Calculated values of the surface energy, mean nearest-neighbour distance, density of states near the Fermi level and work function for 12 films with (110) faces are collected in the table. The calculations used r2SCAN in the unnamed plane-wave code.

```json
[
  {"crystal": "YCu(110)", "crystal structure": "CsCl type", "film": "7.3 Å", "surface energy (J/m²)": 1.22, "mean nearest-neighbour distance (Å)": 2.91, "DOS within 0.2 eV of the Fermi level (states/eV per atom)": 0.81, "work function (eV)": 3.2},
  {"crystal": "Y2ZnPt(110)", "crystal structure": "P4/mmm", "film": "12.6 Å", "surface energy (J/m²)": 1.15, "mean nearest-neighbour distance (Å)": 2.94, "DOS within 0.2 eV of the Fermi level (states/eV per atom)": 0.62, "work function (eV)": 3.4},
  {"crystal": "Mo(110)", "crystal structure": "bcc", "film": "20.1 Å", "surface energy (J/m²)": 3.15, "mean nearest-neighbour distance (Å)": 2.69, "DOS within 0.2 eV of the Fermi level (states/eV per atom)": 0.70, "work function (eV)": 4.6},
  {"crystal": "Ta8Au(110)", "crystal structure": "I4/mmm", "film": "13.6 Å", "surface energy (J/m²)": 3.00, "mean nearest-neighbour distance (Å)": 2.81, "DOS within 0.2 eV of the Fermi level (states/eV per atom)": 0.95, "work function (eV)": 4.8},
  {"crystal": "TiTaC2(110)", "crystal structure": "P4/mmm", "film": "13.3 Å", "surface energy (J/m²)": 1.68, "mean nearest-neighbour distance (Å)": 2.15, "DOS within 0.2 eV of the Fermi level (states/eV per atom)": 0.29, "work function (eV)": 3.8},
  {"crystal": "Sc2CN(110)", "crystal structure": "P4/mmm", "film": "11.5 Å", "surface energy (J/m²)": 1.38, "mean nearest-neighbour distance (Å)": 2.25, "DOS within 0.2 eV of the Fermi level (states/eV per atom)": 0.49, "work function (eV)": 4.2},
  {"crystal": "Ca(110)", "crystal structure": "fcc", "film": "9.8 Å", "surface energy (J/m²)": 0.58, "mean nearest-neighbour distance (Å)": 3.88, "DOS within 0.2 eV of the Fermi level (states/eV per atom)": 1.25, "work function (eV)": 2.9},
  {"crystal": "ThSi2(110)", "crystal structure": "I4_1/amd", "film": "7.2 Å", "surface energy (J/m²)": 0.97, "mean nearest-neighbour distance (Å)": 2.62, "DOS within 0.2 eV of the Fermi level (states/eV per atom)": 0.48, "work function (eV)": 3.7},
  {"crystal": "Li(110)", "crystal structure": "bcc", "film": "7.3 Å", "surface energy (J/m²)": 0.49, "mean nearest-neighbour distance (Å)": 2.93, "DOS within 0.2 eV of the Fermi level (states/eV per atom)": 0.48, "work function (eV)": 3.3},
  {"crystal": "MoB4(110)", "crystal structure": "Immm", "film": "12.6 Å", "surface energy (J/m²)": 2.06, "mean nearest-neighbour distance (Å)": 1.84, "DOS within 0.2 eV of the Fermi level (states/eV per atom)": 0.20, "work function (eV)": 5.1},
  {"crystal": "Al2CuIr(110)", "crystal structure": "Cmme", "film": "6.5 Å", "surface energy (J/m²)": 1.78, "mean nearest-neighbour distance (Å)": 2.51, "DOS within 0.2 eV of the Fermi level (states/eV per atom)": 0.46, "work function (eV)": 4.8},
  {"crystal": "Ti(110)", "crystal structure": "fcc", "film": "11.5 Å", "surface energy (J/m²)": 2.02, "mean nearest-neighbour distance (Å)": 2.82, "DOS within 0.2 eV of the Fermi level (states/eV per atom)": 1.35, "work function (eV)": 3.3}
]
```

Ca(110) has the largest mean nearest-neighbour distance in the table, 3.88 Å, and MoB4(110) the smallest, 1.84 Å. A larger mean nearest-neighbour distance mostly goes with a smaller work function in this table. Against this tendency, Ta8Au(110) has a larger mean nearest-neighbour distance than TiTaC2(110) (2.81 Å against 2.15 Å) and still a larger work function (4.8 eV against 3.8 eV). Ta8Au(110) and Ti(110) have nearly the same mean nearest-neighbour distance (2.81 Å and 2.82 Å), but clearly different values of work function: 4.8 eV and 3.3 eV.